Below are 11 crystals that contain caesium with their formation energy, maximum atomic spin moment and band gap on the k-point mesh, as calculated in VASP 6.6.1 with PBE+U. Zero stands for any gap under 0.1 eV. Unlike the other columns, the mean atomic mass needs no calculation beyond the formula.

| crystal | structure | mean atomic mass (u) | formation energy (eV/atom) | max. spin moment of an atom (μB) | gap on the k-point mesh (eV) |
|---|---|---|---|---|---|
| Cs3FeNiO4 | Cmcm | 64.1 | -1.416 | 3.0 | 1.6 |
| Cs6Mn2O7 | P2_1/c | 68.0 | -1.714 | 2.9 | 1.4 |
| Cs4Cr2O5 | C2/c | 65.1 | -1.761 | 2.8 | 1.6 |
| Cs2VTlO4 | P2_1/m | 73.1 | -2.105 | 0.0 | 3.4 |
| CsCoBO3 | P2_12_12_1 | 41.8 | -2.124 | 2.7 | 2.9 |
| CsMnOF3 | Pbam | 43.5 | -2.455 | 3.8 | 0.0 |
| Cs3Cd2CoF9 | Amm2 | 56.9 | -2.678 | 2.8 | 2.6 |
| CsSrVO4 | P2_12_12_1 | 47.9 | -2.737 | 0.0 | 3.9 |
| CsMn2F6 | Fd-3m | 39.6 | -2.969 | 4.4 | 0.0 |
| CsMnF3 | P6_3/mmc | 49.0 | -3.011 | 4.7 | 4.4 |
| CsCoB3F12 | Cm | 26.6 | -3.088 | 2.8 | 3.7 |

The highest formation energy in the table belongs to Cs3FeNiO4 (-1.416 eV/atom), the lowest formation energy to CsCoB3F12 (-3.088 eV/atom). On the whole, the mean atomic mass and the formation energy go up together: a higher mean atomic mass tends to come with a higher formation energy. Cs2VTlO4 and Cs3FeNiO4 do not follow this. The mean atomic mass of Cs2VTlO4 is higher (73.1 u versus 64.1 u), but its formation energy of -2.105 eV/atom is lower than the -1.416 eV/atom of Cs3FeNiO4. Crystals that contain oxygen (7 of them) have a mean formation energy of -2.045 eV/atom, compared with -2.937 eV/atom for the others. Not every crystal in this list is necessarily one that can be made, since calculations of this kind don't show that, and some exist only on paper.